Below you will find 9 single layers. Their in-plane Young's modulus and mean nearest-neighbour distance were calculated with PBEsol+D3(BJ), and GPAW 26.7.0 was the program used.

```
crystal	in-plane Young's modulus (N/m)	mean nearest-neighbour distance (Å)
BN	278	1.444
BSb	91	2.128
P	56	2.216
As	42	2.457
Ga2TeSe	66	2.490
Al2TeSe	65	2.535
HgSnSe2	25	2.657
In2TeSe	49	2.709
Sb	40	2.833
```

Among these crystals, Sb has the largest mean nearest-neighbour distance (2.833 Å). The smallest value, 1.444 Å, is found for BN. One trend stands out: when the mean nearest-neighbour distance is larger, the in-plane Young's modulus is in most cases lower.

Exceptions do occur, such as Ga2TeSe compared with P. With 2.490 Å against 2.216 Å, Ga2TeSe has the larger mean nearest-neighbour distance, but its in-plane Young's modulus (66 N/m) is higher than that of P (56 N/m). Likewise, comparing Al2TeSe and As shows that the tendency does not always hold. The mean nearest-neighbour distance is larger for Al2TeSe (2.535 Å) than for As (2.457 Å), but the in-plane Young's modulus is higher for Al2TeSe (65 N/m) than for As (42 N/m).